Using PBEsol in GPAW, we calculated the minimum direct gap, electron affinity and surface energy of 12 films that contain selenium, and the results are listed below.

| crystal | crystal structure | film | minimum direct gap (eV) | electron affinity (eV) | surface energy (J/m²) |
|---|---|---|---|---|---|
| NaAuSe(11-20) | P6_3/mmc | 4.4 Å | 0.505 | 3.13 | 0.341 |
| Ge2SnTe2Se(010) | Cm | 10.4 Å | 0.583 | 4.21 | 0.375 |
| Sn4Pb2Te3Se3(110) | P2/m | 7.6 Å | 0.677 | 4.37 | 0.373 |
| Sn7Se5S2(110) | C2/m | 8.1 Å | 0.839 | 4.16 | 0.348 |
| PdPtSe4(010) | P2_1/c | 5.9 Å | 1.036 | 4.25 | 0.389 |
| ScCuSe2(110) | I-42d | 6.0 Å | 1.188 | 4.24 | 0.383 |
| Cd3TeSe2(11-20) | P3m1 | 6.6 Å | 1.430 | 4.07 | 0.322 |
| Li2Ga2Se3S(010) | Cm | 5.9 Å | 1.530 | 4.27 | 0.299 |
| Cd3TeSeS(11-20) | P3m1 | 4.3 Å | 1.988 | 3.67 | 0.253 |
| MgZnSe2(110) | I-42d | 6.2 Å | 2.326 | 3.55 | 0.482 |
| Zn2Cd2TeSe3(010) | Cm | 4.2 Å | 2.393 | 3.45 | 0.237 |
| Zn2BeSeS2(010) | Imm2 | 16.7 Å | 2.578 | 3.25 | 0.564 |

For surface energy, the extremes are Zn2BeSeS2(010) (0.564 J/m²), with the highest value, and Zn2Cd2TeSe3(010) (0.237 J/m²), with the lowest value. In this table, surface energy and electron affinity show no clear relation to each other. Splitting the table, the 3 entries that contain cadmium come out at a mean surface energy of 0.271 J/m², compared with 0.395 J/m² for the remainder.